This table holds calculated values of the maximum atomic spin moment, substitution energy, gap between filled and empty levels and distance to the site's neighbours for 9 nitrogen-doped crystals. The calculations were done in the unnamed code at the r2SCAN level.

| crystal | crystal structure | defect | max. spin moment of an atom (μB) | substitution energy (eV) | gap between filled and empty levels (eV) | mean distance to neighbours (Å) |
|---|---|---|---|---|---|---|
| CaNi4O8 | R-3m | N-doped, cell of 26 atoms | 1.63 | 3.160 | 0.0 | 1.8876 |
| PbO2 | Pbcn | N-doped, cell of 24 atoms | 0.89 | 4.202 | 0.0 | 2.2283 |
| SnO2 | P4_2/mnm | N-doped, cell of 48 atoms | 0.73 | 4.586 | 1.8 | 2.1093 |
| SiO2 | P4_2/mnm | N-doped, cell of 24 atoms | 0.60 | 4.696 | 1.6 | 1.8077 |
| Ta2O5 | Cmmm | N-doped, cell of 28 atoms | 0.59 | 4.702 | 1.7 | 1.9506 |
| ZnWO4 | P2/c | N-doped, cell of 24 atoms | 0.56 | 4.911 | 0.8 | 1.8853 |
| TiO2 | Pbcn | N-doped, cell of 24 atoms | 0.62 | 5.009 | 1.5 | 2.0171 |
| Ba2LaTaO6 | R-3 | N-doped, cell of 30 atoms | 0.69 | 5.377 | 1.0 | 2.0740 |
| La2Si2O7 | P2_1/m | N-doped, cell of 44 atoms | 0.53 | 5.524 | 1.4 | 1.7116 |

Crystals with a larger maximum atomic spin moment mostly have a larger distance to the site's neighbours as well, although this is a tendency rather than a strict rule. An exception appears with N-doped CaNi4O8 and N-doped Ba2LaTaO6. The distance to the site's neighbours of N-doped CaNi4O8 is smaller (1.8876 Å, against 2.0740 Å for N-doped Ba2LaTaO6), even though N-doped CaNi4O8 has the larger maximum atomic spin moment (1.63 μB, against 0.69 μB). N-doped PbO2 has the largest distance to the site's neighbours of the table, 2.2283 Å. At the other end is N-doped La2Si2O7, with 1.7116 Å.

Here the defects carry no charge, and any atom added or removed is exchanged with its pure element.